## Mean nearest-neighbour distance and surface energy of films with (001) faces

The table we put together listed the mean nearest-neighbour distance and surface energy of 12 films with (001) faces, all calculated with CHGNet 0.3.0 in the chgnet package.

```
crystal       crystal structure    film  mean nearest-neighbour distance (Å)  surface energy (J/m²)
SiO2(001)              P4_12_12   8.9 Å                                1.596                  1.855
Hf2TiN3(001)               Immm  14.0 Å                                2.166                  1.238
TiB(001)                   Pnma   6.8 Å                                2.017                  2.134
MnF2(001)                rutile   8.3 Å                                2.052                  0.524
Cu(001)                     fcc   3.6 Å                                2.518                  1.123
ZrO2(001)                P2_1/c  10.6 Å                                2.026                  0.991
Au(001)                     fcc   6.2 Å                                2.871                  0.428
FeNi(001)                  P2/m   6.2 Å                                2.489                  1.156
Ti(001)                     fcc  12.3 Å                                2.818                  0.809
TiSi(001)                  Pnma   5.0 Å                                2.452                  1.506
PbS(001)              rock salt  15.1 Å                                2.907                  0.100
TaSi2(001)               I4/mmm  12.3 Å                                2.633                  0.660
```

Crystals whose surface energy was higher usually had a mean nearest-neighbour distance that was smaller, with some exceptions. Take Cu(001) and MnF2(001). Cu(001) had a higher surface energy (1.123 J/m² vs. 0.524 J/m²) but a larger mean nearest-neighbour distance (2.518 Å vs. 2.052 Å), which went against the trend. PbS(001) stood out with the largest mean nearest-neighbour distance of the set, 2.907 Å, and SiO2(001) with the smallest mean nearest-neighbour distance, 1.596 Å.